### Crystals that contain gallium: band gap and effective electron mass

For 7 crystals that contain gallium, I calculated band gap and effective electron mass with PBE+D3(BJ) in VASP, and the table collects them. Keep in mind that the mean atomic mass is simply worked out from the formula.

```
crystal             mean atomic mass (u)  band gap (eV)  electron mass (mₑ)
Ga6In2TeSe7 (P3m1)                 83.02           0.40               0.081
GaIn3Te2S2 (P3m1)                  91.69           0.38               0.093
Ga6Te2Se3S (P321)                  78.54           0.61               0.107
GaInSeS (Pm)                       73.89           0.70               0.120
Ga5InTe5Se (Cm)                    98.37           0.50               0.163
AlGaB2N4 (Pmm2)                    21.79           2.32               0.458
GaB3PN3 (Cm)                       21.89           1.10               0.635
```

Of all entries, AlGaB2N4 shows the largest band gap, 2.32 eV, and GaIn3Te2S2 the smallest, 0.38 eV. By and large, the band gap is smaller for crystals whose mean atomic mass is higher. An exception shows up with Ga5InTe5Se, whose mean atomic mass of 98.37 u is higher than that of Ga6In2TeSe7 (83.02 u). Its band gap, 0.50 eV, is nonetheless larger than the 0.40 eV of Ga6In2TeSe7.